For 8 crystals of space group Fm-3m that contain oxygen, unnamed-code calculations at the r2SCAN level give the density and lattice parameter a shown below.

| crystal | density (g/cm³) | a (Å) |
|---|---|---|
| La2AlFeO6 | 6.63 | 7.7060 |
| KLaTi2O6 | 5.17 | 7.8027 |
| K2ZrRuO6 | 4.76 | 7.9950 |
| ZrHfCd2O6 | 7.19 | 8.1715 |
| KHf2BiO6 | 8.41 | 8.2124 |
| ZrNbPb2O6 | 8.31 | 8.2196 |
| PaBa2YO6 | 6.73 | 8.7986 |
| MnPt6O8 | 12.24 | 9.0213 |

Density ranges from 4.76 g/cm³ for K2ZrRuO6 to 12.24 g/cm³ for MnPt6O8. A larger lattice parameter a tends to go with a higher density.

Against this tendency, the lattice parameter a of K2ZrRuO6 exceeds that of La2AlFeO6 (7.9950 Å against 7.7060 Å), while its density is lower: 4.76 g/cm³ against 6.63 g/cm³. Averaged over the 3 crystals that contain potassium, the density is 6.11 g/cm³. Over the remaining crystals it is 8.22 g/cm³.